This table covers 6 tungsten vacancies in crystals that contain carbon and gives defect formation energy, density of states near the Fermi level and outward shift of the neighbours for each. The values come from PBE calculations run in the unnamed plane-wave code.

\begin{tabular}{lrrrrr}
\hline
crystal & crystal structure & defect & defect formation energy (eV) & DOS within 0.4 eV of the Fermi level (states/eV per atom) & mean outward shift of neighbours (Å) \\
\hline
W5Mo2C7 & Cm & W vacancy (site 4 of 5), cell of 41 atoms & 5.667 & 0.23 & 0.120 \\
Hf2TiWC4 & C2/m & W vacancy, cell of 31 atoms & 5.563 & 0.26 & 0.092 \\
HfTi5W2C8 & C2/m & W vacancy, cell of 31 atoms & 4.146 & 0.26 & 0.036 \\
WMoC & I-4m2 & W vacancy, cell of 29 atoms & 3.141 & 0.50 & -0.046 \\
HfNbW2C3 & R3m & W vacancy (6-fold site), cell of 27 atoms & 2.792 & 0.42 & 0.034 \\
Ti3Al2W3C4 & P-3m1 & W vacancy (3-fold site), cell of 47 atoms & 2.440 & 0.35 & -0.015 \\
\hline
\end{tabular}

Sort the rows by defect formation energy, and the outward shift of the neighbours mostly rises along with it. The W vacancy in WMoC breaks the tendency. With 3.141 eV, its defect formation energy is higher than the 2.792 eV of the W vacancy in HfNbW2C3. Its outward shift of the neighbours of -0.046 Å is smaller than the 0.034 Å of the W vacancy in HfNbW2C3.